# The mean nearest-neighbour distance, lattice parameter c and density of crystals of space group R3 that contain sulfur

Calculations with optB88-vdW, run in SIESTA, supply the mean nearest-neighbour distance, lattice parameter c and density of the 7 crystals of space group R3 that contain sulfur in the table. The mean atomic mass in the table follows from the formula and not from the calculations.

```
crystal      mean nearest-neighbour distance (Å)   c (Å)  mean atomic mass (u)  density (g/cm³)
Ni2P2Se3S3                                2.2345  19.220                    51             4.15
LuAlGa2S6                                 2.4103  17.347                    53             4.35
Zn6Se5S                                   2.4448  19.888                    68             4.84
Ni2Bi2Se3S3                               2.4695  19.219                    87             6.22
Mg6Se5S                                   2.5502  20.444                    48             3.00
Cd6Se5S                                   2.6337  21.307                    92             5.25
Hg6Se5S                                   2.6505  21.456                   136             7.53
```

At the top of the range in lattice parameter c stands Hg6Se5S with 21.456 Å. At the bottom stands LuAlGa2S6 with 17.347 Å. On the whole, the mean nearest-neighbour distance grows with the lattice parameter c: where the lattice parameter c is larger, the mean nearest-neighbour distance is mostly larger too. Compare Ni2P2Se3S3 with LuAlGa2S6: the lattice parameter c of Ni2P2Se3S3, 19.220 Å, exceeds that of LuAlGa2S6, 17.347 Å, yet the mean nearest-neighbour distance of Ni2P2Se3S3, 2.2345 Å, is smaller than the 2.4103 Å of LuAlGa2S6. Down one group of the periodic table, with only one element changing, the lattice parameter c rises at each step: Zn6Se5S 19.888 Å, Cd6Se5S 21.307 Å, Hg6Se5S 21.456 Å. Calculations like these do not establish that every crystal here can be made. Several exist only on paper.